**Films that contain carbon: band gap and electron affinity**

For 7 films that contain carbon, I calculated the band gap and electron affinity with PBE+D3 in VASP. The results are in the table below. The structures were not relaxed in these calculations but had been relaxed with PBE before.

```
crystal         crystal structure             film  band gap (eV)  electron affinity (eV)
Si4GeC3(010)                   Cm            8.1 Å            0.5                   4.231
Si3C(11-20)                   R3m            3.4 Å            0.8                   4.232
SiC(10-10)                 P6_3mc  5.4 Å, H-capped            3.2                   1.942
SiCO4(110)                 C222_1            4.5 Å            6.3                   2.223
Si3SnC4(11-20)               P3m1            8.1 Å            0.3                   4.657
Si2PbC3(100)                 Imm2            9.8 Å            0.2                   4.835
Si2GeC(11-20)                 R3m            3.6 Å            0.9                   4.130
```

The band gap and the electron affinity tend to move in opposite directions: crystals with a larger band gap mostly show a smaller electron affinity. For Si3C(11-20) and Si4GeC3(010) the tendency is reversed. The band gap is 0.8 eV for Si3C(11-20) and 0.5 eV for Si4GeC3(010), while the electron affinity is 4.232 eV and 4.231 eV, so that the electron affinity of Si3C(11-20) is larger despite its larger band gap. The electron affinity ranges from 1.942 eV for SiC(10-10) to 4.835 eV for Si2PbC3(100).